# Computed shear modulus, c-axis product of resistivity and mean free path, Drude plasma energy and longitudinal speed of sound of selected crystals of three elements

We report calculated shear modulus, c-axis product of resistivity and mean free path, Drude plasma energy and longitudinal speed of sound for 11 crystals of three elements. Calculations used PBEsol in the unnamed code.

<table>
<tr><th>crystal</th><th>shear modulus (GPa)</th><th>c-axis product of resistivity and mean free path (×10⁻¹⁶ Ω m²)</th><th>Drude plasma energy (eV)</th><th>longitudinal speed of sound (km/s)</th></tr>
<tr><td>ScHfN2 (R-3m)</td><td>184.8</td><td>10.1</td><td>6.78</td><td>7.28</td></tr>
<tr><td>HfTa2C3 (P-3m1)</td><td>226.5</td><td>10.9</td><td>6.21</td><td>6.60</td></tr>
<tr><td>NiRhRu2 (P3m1)</td><td>134.7</td><td>6.0</td><td>6.50</td><td>6.34</td></tr>
<tr><td>Ti2GaCu (I4/mmm)</td><td>42.5</td><td>12.0</td><td>4.91</td><td>5.42</td></tr>
<tr><td>TiAlC2 (R-3m)</td><td>99.7</td><td>12.8</td><td>5.69</td><td>9.27</td></tr>
<tr><td>ZrVB2 (P4/mmm)</td><td>113.1</td><td>9.1</td><td>5.83</td><td>7.75</td></tr>
<tr><td>TiNb2C3 (P-3m1)</td><td>213.6</td><td>8.7</td><td>6.18</td><td>9.15</td></tr>
<tr><td>SrRhGe3 (I4mm)</td><td>40.9</td><td>14.2</td><td>4.18</td><td>4.60</td></tr>
<tr><td>TaAl2Rh (P4/mmm)</td><td>76.4</td><td>14.9</td><td>5.26</td><td>5.51</td></tr>
<tr><td>SrMgGe (P-6m2)</td><td>22.7</td><td>27.2</td><td>1.98</td><td>4.23</td></tr>
<tr><td>WGeC2 (P3m1)</td><td>95.3</td><td>20.9</td><td>3.91</td><td>5.95</td></tr>
</table>

The c-axis product of resistivity and mean free path of SrMgGe, 27.2 ×10⁻¹⁶ Ω m², is the maximum of the set. The minimum, 6.0 ×10⁻¹⁶ Ω m², belongs to NiRhRu2. A higher Drude plasma energy is mostly accompanied by a smaller c-axis product of resistivity and mean free path. ScHfN2 deviates from this trend: its Drude plasma energy (6.78 eV) exceeds that of TiNb2C3 (6.18 eV), yet its c-axis product of resistivity and mean free path (10.1 ×10⁻¹⁶ Ω m²) is larger than that of TiNb2C3 (8.7 ×10⁻¹⁶ Ω m²). Averaged over the 3 crystals that contain germanium, the c-axis product of resistivity and mean free path is 20.8 ×10⁻¹⁶ Ω m². The other crystals average 10.6 ×10⁻¹⁶ Ω m².